# Table of densities of states near the Fermi level for crystals that contain tellurium

This table gives the densities of states near the Fermi level of 8 crystals that contain tellurium as calculated with PBE+SOC in GPAW. The structures used here had been relaxed beforehand with a different method, PBEsol. Unlike the other columns, the mean atomic mass needs no calculation. It is fixed by the chemical formula.

| crystal | mean atomic mass (u) | DOS within 0.2 eV of the Fermi level (states/eV per atom) |
|---|---|---|
| BaPd2TeC (P4mm) | 97.96 | 0.4 |
| Cd3Te2Se (P-3m1) | 111.90 | 0.3 |
| PtTe (WC type) | 161.34 | 0.6 |
| FeTe (NiAs type) | 91.72 | 1.2 |
| PdTe2 (CdI2 type) | 120.54 | 0.5 |
| Zn3Te2Se (P-3m1) | 88.39 | 0.4 |
| YTe (WC type) | 108.25 | 1.3 |
| AlAuTe2 (R3m) | 119.79 | 0.2 |

Sorting by mean atomic mass does not put the density of states near the Fermi level values into any recognisable order. The density of states near the Fermi level spans from 0.2 states/eV per atom for AlAuTe2 to 1.3 states/eV per atom for YTe.